The table below lists the defect formation energy, gap between filled and empty levels and outward shift of the neighbours of 17 tellurium vacancies, all calculated with r2SCAN+rVV10 in the unnamed plane-wave code.

```
crystal	crystal structure	defect	defect formation energy (eV)	gap between filled and empty levels (eV)	mean outward shift of neighbours (Å)
ScGe2SbTe5	P3m1	Te vacancy (next to 3 Sc), cell of 35 atoms	3.49	0.00	0.127
Zn3Te2Se	I-4m2	Te vacancy, cell of 29 atoms	3.30	1.75	-0.203
Mo2Te3Se	P3m1	Te vacancy (site 2 of 3), cell of 23 atoms	2.98	0.00	-0.036
W3MoTe4Se4	Pm	Te vacancy (site 2 of 4), cell of 23 atoms	2.93	0.00	-0.064
WMo3Te7Se	P3m1	Te vacancy (site 7 of 7), cell of 35 atoms	2.84	0.42	-0.233
WMo3Te7S	Cm	Te vacancy (site 1 of 7), cell of 23 atoms	2.84	0.26	-0.089
Mo4Te5S3	Cm	Te vacancy (site 2 of 5), cell of 23 atoms	2.80	0.04	-0.070
Sc2Ge2Te5	P-3m1	Te vacancy (next to 3 Ge and 3 Sc), cell of 35 atoms	2.64	0.45	-0.199
ZrPtTeS3	P3m1	Te vacancy, cell of 23 atoms	1.98	0.08	0.012
Pb4TeSe3	Pm-3m	Te vacancy, cell of 31 atoms	1.93	0.00	-0.166
GeBi2Te4	R3m	Te vacancy (next to 3 Bi and 3 Ge), cell of 27 atoms	1.92	0.27	-0.089
Ge4TeSe2S	Pm	Te vacancy, cell of 31 atoms	1.84	0.71	-0.535
GeBi4Te7	P-3m1	Te vacancy (site 1 of 4), cell of 35 atoms	1.82	0.52	-0.190
Ge4Sb2Te7	R-3m	Te vacancy (site 2 of 4), cell of 51 atoms	1.63	0.00	-0.216
In4TeSeS2	P3m1	Te vacancy, cell of 31 atoms	1.59	0.64	-0.329
BiSb3Te5Se	R3m	Te vacancy (site 3 of 5), cell of 29 atoms	1.55	0.30	-0.197
GeSb2Te2Se2	R3m	Te vacancy (3-fold site), cell of 27 atoms	1.50	0.19	-0.096
```

The gap between filled and empty levels and the outward shift of the neighbours broadly move in opposite directions here, with a larger gap between filled and empty levels typically paired with a smaller outward shift of the neighbours. The tendency does not hold for the Te vacancy in GeBi2Te4 and the Te vacancy in Ge4Sb2Te7. Although the gap between filled and empty levels of the Te vacancy in GeBi2Te4 is larger (0.27 eV against 0.00 eV), its outward shift of the neighbours is larger than that of the Te vacancy in Ge4Sb2Te7 (-0.089 Å against -0.216 Å).

The Te vacancy in ZrPtTeS3 and the Te vacancy in Pb4TeSe3 also go against the tendency. The gap between filled and empty levels of the Te vacancy in ZrPtTeS3 is larger at 0.08 eV, compared with 0.00 eV for the Te vacancy in Pb4TeSe3, but its outward shift of the neighbours is larger, 0.012 Å against -0.166 Å. The Te vacancy in ScGe2SbTe5 shows the largest outward shift of the neighbours in this set, 0.127 Å, and the Te vacancy in Ge4TeSe2S the smallest, -0.535 Å. These energies describe neutral defects, where atoms are exchanged with the pure elements.